Computed values: formation energy and band gap of crystals that contain barium

The table covers 8 crystals that contain barium. Its columns give the formation energy and band gap. Every value comes from a calculation with rev-vdW-DF2 in CP2K 2026.2.

```json
[
  {"crystal": "BaGeBr4 (P4/nmm)", "formation energy (eV/atom)": -1.6432, "band gap (eV)": 2.290},
  {"crystal": "Ba2N (R-3m)", "formation energy (eV/atom)": -0.5778, "band gap (eV)": 0.000},
  {"crystal": "BaGeF4 (P4/nmm)", "formation energy (eV/atom)": -3.1078, "band gap (eV)": 4.009},
  {"crystal": "Ba2ZrTiS6 (P-3m1)", "formation energy (eV/atom)": -1.9581, "band gap (eV)": 0.000},
  {"crystal": "BaSe3 (P-42_1m)", "formation energy (eV/atom)": -1.1023, "band gap (eV)": 0.878},
  {"crystal": "BaGeCl4 (P4/nmm)", "formation energy (eV/atom)": -1.8854, "band gap (eV)": 2.963},
  {"crystal": "Ba2VSbN4 (P4mm)", "formation energy (eV/atom)": -0.5563, "band gap (eV)": 0.000},
  {"crystal": "BaGeH4 (P4/nmm)", "formation energy (eV/atom)": -0.1562, "band gap (eV)": 0.000}
]
```

Crystals with a larger band gap mostly have a lower formation energy. BaSe3 and Ba2ZrTiS6 break the tendency. With 0.878 eV, the band gap of BaSe3 is larger than the 0.000 eV of Ba2ZrTiS6. Its formation energy, -1.1023 eV/atom, is higher than the -1.9581 eV/atom of Ba2ZrTiS6. The mean band gap is 2.316 eV for the 4 crystals that contain germanium. It is 0.220 eV for the remaining ones.